# Electron affinity, ionisation energy and minimum direct gap of films with (010) faces

For 7 films with (010) faces, electron affinity, ionisation energy and minimum direct gap were calculated with SCAN using VASP. The results are tabulated below. The crystal structures were relaxed beforehand with PBE.

```
crystal         crystal structure                    film  electron affinity (eV)  ionisation energy (eV)  minimum direct gap (eV)
Ga5Sb2As3(010)                 Cm                   8.4 Å                    3.97                    4.94                     1.10
AlGa2SbPN(010)                  –  7 Å, Sb at the surface                    3.62                    5.31                     1.69
Al2InAs3(010)                Imm2                   6.2 Å                    4.98                    5.39                     0.93
NaAlO2(010)                Pna2_1                   3.5 Å                    2.53                    5.58                     3.05
BeCd2Se2S(010)               Imm2                  12.3 Å                    3.97                    5.68                     1.72
AlGa2AsPN(010)                  –  7 Å, As at the surface                    3.64                    5.68                     2.06
PbCO3(010)                   Pnma                  10.5 Å                    3.35                    7.14                     3.79
```

PbCO3(010) has the highest ionisation energy in the table, 7.14 eV. The lowest ionisation energy, 4.94 eV, belongs to Ga5Sb2As3(010). Where the ionisation energy is higher, the minimum direct gap is mostly larger as well. One exception is BeCd2Se2S(010) compared with NaAlO2(010): its ionisation energy is higher (5.68 eV against 5.58 eV), but its minimum direct gap is smaller (1.72 eV against 3.05 eV). Averaged over the 3 crystals that contain gallium, the ionisation energy is 5.31 eV. For the rest it is 5.95 eV.